## Crystals of four elements: Young's modulus and density

Here we list 8 crystals of four elements together with their Young's modulus and density. The values are results of MACE-MPA-0 calculations that we run in MACE.

| crystal | structure | Young's modulus (GPa) | density (g/cm³) |
|---|---|---|---|
| Co2IrRuSi4 | Pm | 243.05 | 8.42 |
| SnPbSeS | Pmm2 | 35.80 | 6.39 |
| Y6TaNbO14 | C2/m | 218.58 | 5.73 |
| Ca4SbPO | I4mm | 82.91 | 3.18 |
| TiMoCN | Pm | 309.55 | 7.09 |
| Hf4Ti4CN7 | Amm2 | 379.45 | 9.74 |
| RbKNb2O6 | Pma2 | 56.28 | 4.03 |
| ZrCoMoSi2 | I-4m2 | 124.65 | 6.59 |

Hf4Ti4CN7 shows the highest density in the table, at 9.74 g/cm³, while Ca4SbPO has the lowest, at 3.18 g/cm³. Crystals with a higher density mostly have a higher Young's modulus as well. Compare SnPbSeS with Ca4SbPO: SnPbSeS has the higher density, 6.39 g/cm³ against 3.18 g/cm³, while its Young's modulus of 35.80 GPa is lower than the 82.91 GPa of Ca4SbPO. On average, the density comes to 4.31 g/cm³ for the 3 crystals that contain oxygen and to 7.65 g/cm³ for the rest.